I ran PBEsol calculations in the unnamed code for 14 films that contain scandium, and the table collects their density of states near the Fermi level and mean nearest-neighbour distance.

```
crystal               crystal structure                     film  DOS within 0.2 eV of the Fermi level (states/eV per atom)  mean nearest-neighbour distance (Å)
Sc9In7Tl2Te18(10-10)                  –  11 Å, Tl at the surface                                                      0.360                               2.8725
ScCuSi(10-10)                         –  11 Å, Sc at the surface                                                      0.318                               2.5307
Sc4GaPt3(11-20)                    R-3m                    9.3 Å                                                      0.716                               2.7080
PrSc2(0001)                           –   8 Å, Sc at the surface                                                      3.118                               3.1141
ScInTe2(11-20)                     R-3m                   10.4 Å                                                      0.269                               2.9235
Sc6In2O(111)                      Fm-3m                   20.5 Å                                                      1.150                               2.4003
ScMnNi2P2(010)                   Pmc2_1                    6.9 Å                                                      0.647                               2.3150
ScN(001)                      rock salt                   13.4 Å                                                      0.017                               2.1913
ScP(11-20)                     P6_3/mmc                    5.5 Å                                                      0.370                               2.5240
Sc5NiAg4(110)                    P4/mmm                    9.3 Å                                                      0.984                               2.7350
ScCu2N2Cl(11-20)                  P-6m2                    7.9 Å                                                      0.740                               2.0091
La3Sc2InCu6(110)                      –   7 Å, Sc at the surface                                                      1.059                               2.8168
ScCuSb(101)                           –   7 Å, Cu at the surface                                                      0.384                               2.5988
Sc6As2S(110)                       C2/m                   10.6 Å                                                      1.297                               2.5923
```

Mean nearest-neighbour distance ranges from 2.0091 Å for ScCu2N2Cl(11-20) up to 3.1141 Å for PrSc2(0001). Mean nearest-neighbour distance does not follow density of states near the Fermi level in any obvious way in these data.